The values in this table come from PBEsol calculations in Quantum ESPRESSO 7.5 and cover the density, formation energy and maximum atomic spin moment of 6 crystals of three elements.

| crystal | density (g/cm³) | formation energy (eV/atom) | max. spin moment of an atom (μB) |
|---|---|---|---|
| FeNiPt (P3m1) | 13.63 | −0.05 | 2.806 |
| MnNi6Pt5 (P4/mmm) | 15.15 | −0.06 | 3.269 |
| FeNi2Si (Heusler) | 7.71 | −0.32 | 2.641 |
| NbAlCo2 (Heusler) | 7.73 | −0.41 | 1.028 |
| Cr4AlN3 (P6_3/mmc) | 5.96 | −0.47 | 1.798 |
| NbV3O8 (P2/m) | 5.04 | −2.52 | 1.060 |

FeNiPt has the highest formation energy in the table, at −0.05 eV/atom, and NbV3O8 the lowest, at −2.52 eV/atom. Where the formation energy is higher, the density is mostly higher too. Counter to this tendency, the density of FeNiPt (13.63 g/cm³) is lower than that of MnNi6Pt5 (15.15 g/cm³), even though the formation energy of FeNiPt is higher (−0.05 eV/atom vs −0.06 eV/atom).